# Mean nearest-neighbour distance and formation energy of crystals that contain nickel

For 9 crystals that contain nickel I give here the mean nearest-neighbour distance and formation energy. The values come from my own calculations with optB88-vdW, run in VASP. The column of mean atomic mass needs no calculation, since the formula fixes it.

```
crystal,structure,mean nearest-neighbour distance (Å),mean atomic mass (u),formation energy (eV/atom)
HfNi2,cubic Laves,2.581,98.63,-0.49
Fe2NiPt,P2/m,2.593,91.37,-0.06
NiCu2Sb,Heusler,2.664,76.89,0.17
MnNi6Pt,P4/mmm,2.519,75.27,-0.06
Al4CoNi2Ir,Pmmm,2.502,59.56,-0.72
FeCo4Ni,P3m1,2.460,58.38,0.01
NiPdSi2,Pmm2,2.381,55.32,-0.33
NiRuSi2,P4mm,2.354,53.98,-0.37
AlNiCu2,Heusler,2.504,53.19,-0.22
```

I see a general tendency for the mean nearest-neighbour distance to be larger in crystals whose mean atomic mass is higher. HfNi2 has a higher mean atomic mass than NiCu2Sb (98.63 u against 76.89 u), yet its mean nearest-neighbour distance is smaller: 2.581 Å against 2.664 Å. Of the crystals listed, NiCu2Sb has the largest mean nearest-neighbour distance, 2.664 Å, and NiRuSi2 the smallest, 2.354 Å.